The densities of states near the Fermi level of 14 crystals of space group F222 were calculated with PBE, using CP2K, and are collected in the table. Before these calculations, all structures were relaxed with PBEsol. The mean atomic mass is not a result of the calculations but follows directly from the chemical formula.

```
crystal     DOS within 0.2 eV of the Fermi level (states/eV per atom)  mean atomic mass (u)
TiTaSi4                                                         0.255                  56.9
SrYIr4C4                                                        0.441                  99.3
CuAuHg2Si2                                                      0.364                 119.6
GeSn5                                                           0.431                 111.0
HfTiSi4                                                         0.338                  56.4
HfTiSi2Ge2                                                      0.337                  71.3
TiSiGe                                                          0.365                  49.5
ZrTiSi4                                                         0.347                  41.9
ZrTaSi4                                                         0.217                  64.1
TiNbSi4                                                         0.254                  42.2
ScNbSi4                                                         0.349                  41.7
TiNbGe4                                                         0.330                  71.9
TiTaSi2Ge2                                                      0.285                  71.7
ScVSi4                                                          0.421                  34.7
```

Sorting the crystals by density of states near the Fermi level does not produce any clear ordering in mean atomic mass. CuAuHg2Si2 (0.364 states/eV per atom) and TiSiGe (0.365 states/eV per atom) are nearly matched in density of states near the Fermi level. Their mean atomic mass, by contrast, is 119.6 u and 49.5 u, respectively.